Density of states near the Fermi level, distance to the site's neighbours and change in volume per atom of point defects in crystals that contain germanium

For 9 point defects in crystals that contain germanium the density of states near the Fermi level, distance to the site's neighbours and change in volume per atom were computed with PBEsol, using SIESTA, and the results are listed below.

| crystal | crystal structure | defect | DOS within 0.4 eV of the Fermi level (states/eV per atom) | mean distance to neighbours (Å) | change in volume (%) |
|---|---|---|---|---|---|
| Ga5GeSn2 | P3m1 | 20% As | 0.4 | 2.8526 | 0.95 |
| Ti2SiGe | Cmmm | 25% Nb | 0.6 | 2.8202 | 2.07 |
| Si3Ge2Sn5 | R3m | 6.67% Tl | 0.2 | 2.7303 | -0.11 |
| Si3Ge | C2 | 25% Sb | 0.3 | 2.6372 | 2.54 |
| Ge7C | P3m1 | 14.3% Ga | 0.2 | 2.4451 | -1.16 |
| Si2Ge3Sn2C | Pmm2 | 25% Ga | 0.2 | 2.1309 | -3.52 |
| Si3GeSnC3 | P3m1 | 8.33% N | 0.2 | 2.1098 | 0.64 |
| Ge3C2 | Cm | 12.5% B | 0.2 | 1.8444 | 1.04 |
| ZnGeH6 | R-3 | Cu-doped, cell of 32 atoms | 0.1 | 1.6259 | -10.39 |

On the whole, the density of states near the Fermi level rises along with the distance to the site's neighbours: where the distance to the site's neighbours is larger, the density of states near the Fermi level is usually higher too. The trend does not hold everywhere. Ga5GeSn2 with 20% As has a larger distance to the site's neighbours than Ti2SiGe with 25% Nb (2.8526 Å vs. 2.8202 Å), and still its density of states near the Fermi level (0.4 states/eV per atom) is lower than that of Ti2SiGe with 25% Nb (0.6 states/eV per atom). Of all the entries, Ga5GeSn2 with 20% As comes out with the largest distance to the site's neighbours (2.8526 Å) and Cu-doped ZnGeH6 with the smallest (1.6259 Å). If you take only the 4 crystals that contain carbon, their mean distance to the site's neighbours is 2.1326 Å. For the others it is 2.5332 Å.